## Table of formation energy, elastic constant C13, effective hole mass and volume per atom for crystals that contain hafnium

This table covers 10 crystals that contain hafnium. For each, it gives the formation energy, elastic constant C13, effective hole mass and volume per atom. We calculated them with r2SCAN in the unnamed code.

```
crystal	structure	formation energy (eV/atom)	C13 (GPa)	hole mass (mₑ)	volume per atom (Å³)
KLaHf2Se6	P4/mmm	-1.5820	39.27	0.5	27.8
HfTiPb2O6	P4mm	-2.6517	87.71	0.6	13.6
BaSrHfSnO6	P4/nmm	-3.0495	88.48	1.4	14.0
Ba3Hf2SnO9	P4/mmm	-3.2630	89.51	1.4	14.4
Hf3Si3N8	P-6	-1.3217	100.90	3.1	13.4
Hf2SN2	P6_3/mmc	-2.0036	103.35	0.5	14.2
HfZn2SiO6	R3	-2.5702	147.03	3.0	10.0
ZrHfSi2O8	I-4m2	-3.4377	155.07	2.4	10.9
HfSi2SnO8	I-4m2	-2.8780	155.21	2.3	10.7
HfGeO4	P-42_1m	-2.7009	158.84	2.0	10.9
```

Of all crystals here, HfGeO4 has the highest elastic constant C13, with 158.84 GPa. At the other end is KLaHf2Se6, with 39.27 GPa. There is an inverse trend between the volume per atom and the elastic constant C13. Crystals with a larger volume per atom mostly show a lower elastic constant C13. HfGeO4 and HfZn2SiO6 break the pattern. The volume per atom is 10.9 Å³ for HfGeO4 and 10.0 Å³ for HfZn2SiO6. The elastic constant C13 is 158.84 GPa for HfGeO4 and 147.03 GPa for HfZn2SiO6, so that of HfGeO4 is higher. The mean elastic constant C13 is 139.55 GPa for the 4 crystals that contain silicon. It is 94.53 GPa for the remaining ones.